**Band gap, density and effective electron mass of crystals that contain oxygen**

For 16 crystals that contain oxygen, the band gap, density and effective electron mass were calculated with PBE in VASP 6.6.1 and collected in the table below.

```
crystal              band gap (eV)  density (g/cm³)  electron mass (mₑ)
TiSiCO6 (P2)                  3.63            2.493                 2.5
LaLuY2O6 (P3m1)               3.96            6.877                 1.7
Hf2SiSnO8 (P2)                3.58            7.850                 1.6
SrPbS2O6 (Pm)                 3.66            5.005                 1.2
TiO2 (C222_1)                 3.26            1.788                 1.0
TaCrO4 (Cmcm)                 1.27            6.318                 0.9
GeS2O6 (P2_1/c)               3.00            3.133                 0.7
InB3O6 (C2)                   3.23            3.240                 0.6
CuSbSO (R3m)                  0.65            5.467                 0.6
Zr4BiSb3O14 (R-3m)            2.12            6.298                 0.6
BaSc2SnO6 (R3)                2.89            5.327                 0.5
Si2TeO3 (C2)                  2.75            3.203                 0.5
Sr2HfPbO6 (C2/m)              1.97            7.485                 0.4
Cs3K3Br2O2 (Fmmm)             0.48            3.338                 0.3
TaAl3O7 (Cmmm)                1.29            5.265                 0.3
ScAl2Ga2In3O12 (R3)           2.49            5.892                 0.3
```

The table showed a tendency for crystals of larger effective electron mass to have a larger band gap. Compared with BaSc2SnO6, TaCrO4 had a larger effective electron mass, 0.9 mₑ against 0.5 mₑ, but a smaller band gap, 1.27 eV against 2.89 eV, contrary to the tendency. Another exception was found for CuSbSO and ScAl2Ga2In3O12. Although CuSbSO had the larger effective electron mass, at 0.6 mₑ compared with 0.3 mₑ for ScAl2Ga2In3O12, its band gap (0.65 eV) was smaller than that of ScAl2Ga2In3O12 (2.49 eV). Divided into the 3 crystals that contain silicon and the remaining ones, the table gave mean values of effective electron mass of 1.5 mₑ and 0.7 mₑ.